In the table, calculated values of the minimum direct gap and effective electron mass are given for 8 crystals of three elements. The calculations were performed with SIESTA at the PBE+SOC level. The geometries used were obtained from a preceding relaxation with PBEsol.

| crystal | minimum direct gap (eV) | electron mass (mₑ) |
|---|---|---|
| Ga2InP3 (I-4m2) | 1.35 | 0.12 |
| MgCdSe2 (P3m1) | 1.46 | 0.13 |
| CdSnSe2 (R3m) | 0.82 | 0.15 |
| Si2SnO6 (C2) | 3.55 | 0.61 |
| ZnCdSe2 (P3m1) | 0.83 | 0.09 |
| Si2GeO6 (C2) | 4.88 | 0.57 |
| MgCdTe2 (P3m1) | 1.27 | 0.12 |
| CsNaH2 (R-3m) | 2.45 | 0.47 |

Among the crystals listed, the effective electron mass is largest for Si2SnO6, at 0.61 mₑ, and smallest for ZnCdSe2, at 0.09 mₑ. The effective electron mass and the minimum direct gap are found to rise together in most cases. A departure from this tendency is seen for CdSnSe2 and Ga2InP3. Although the effective electron mass of CdSnSe2 (0.15 mₑ) is larger than that of Ga2InP3 (0.12 mₑ), its minimum direct gap is smaller, at 0.82 eV against 1.35 eV. For the 4 entries that contain cadmium, the effective electron mass averages 0.12 mₑ. The remaining entries average 0.44 mₑ.